Calculated with PBEsol+DMFT in w2dynamics 1.1.5 on the bands of Quantum ESPRESSO 7.5, the maximum instantaneous d-shell moment, maximum lasting d-shell moment and quasiparticle mass enhancement of 7 crystals of space group I-4m2 are collected in the table below. All geometries come from an earlier relaxation with r2SCAN. The DMFT results are for the paramagnetic state at 600 K.

```
crystal    max. instantaneous moment of a d shell (μB)  max. lasting moment of a d shell (μB)  mass enhancement
InAu2Pd                                          0.645                                  0.012              1.01
InNiAu2                                          0.978                                  0.152              1.55
SrTaNiAs2                                        0.991                                  0.082              1.11
Ti4CN2                                           1.549                                  0.183              1.22
SrTiNiAs2                                        1.617                                  0.090              1.32
Nb4CN2                                           1.663                                  0.109              1.09
ReMoB2                                           1.714                                  0.051              1.03
```

Maximum instantaneous d-shell moment ranges from 0.645 μB for InAu2Pd up to 1.714 μB for ReMoB2. Across these crystals, quasiparticle mass enhancement shows no clear dependence on maximum instantaneous d-shell moment. For InNiAu2 and SrTaNiAs2, maximum instantaneous d-shell moment is almost identical at 0.978 μB and 0.991 μB, whereas quasiparticle mass enhancement differs clearly, at 1.55 and 1.11.